Crystals that contain zinc: mean nearest-neighbour distance and shear modulus

We calculated the mean nearest-neighbour distance and shear modulus of 11 crystals that contain zinc. The method was PBE, and the program was VASP.

```
crystal	structure	mean nearest-neighbour distance (Å)	shear modulus (GPa)
ZnCd2Se3	I-4m2	2.5932	17.8
MgZnO2	Pmc2_1	1.9878	44.3
ZnSnAsP	Pmm2	2.4682	34.2
ZnCu	CsCl type	2.5713	33.3
Zn3Si2GeN6	P31m	1.8122	85.3
LuZnAlPd	F-43m	2.8338	23.0
MgZnO2	I-42d	1.9912	43.4
CdZnS2	I-42d	2.4152	24.0
LiZn5	P-62m	2.7005	33.9
MgZn2CdTe2Se2	Cmm2	2.6001	18.1
ZnPdO2	Pmna	2.0338	34.2
```

Of all crystals listed, LuZnAlPd has the largest mean nearest-neighbour distance (2.8338 Å). Zn3Si2GeN6 has the smallest mean nearest-neighbour distance (1.8122 Å). Crystals with a higher shear modulus tend to have a smaller mean nearest-neighbour distance. The trend is not strict.

LuZnAlPd and ZnCd2Se3 run against this trend. LuZnAlPd has the higher shear modulus (23.0 GPa against 17.8 GPa). Yet its mean nearest-neighbour distance is larger, at 2.8338 Å against 2.5932 Å. LiZn5 and ZnPdO2 are almost equal in shear modulus. They are far apart in mean nearest-neighbour distance: 2.7005 Å against 2.0338 Å. Their values of shear modulus are 33.9 GPa and 34.2 GPa.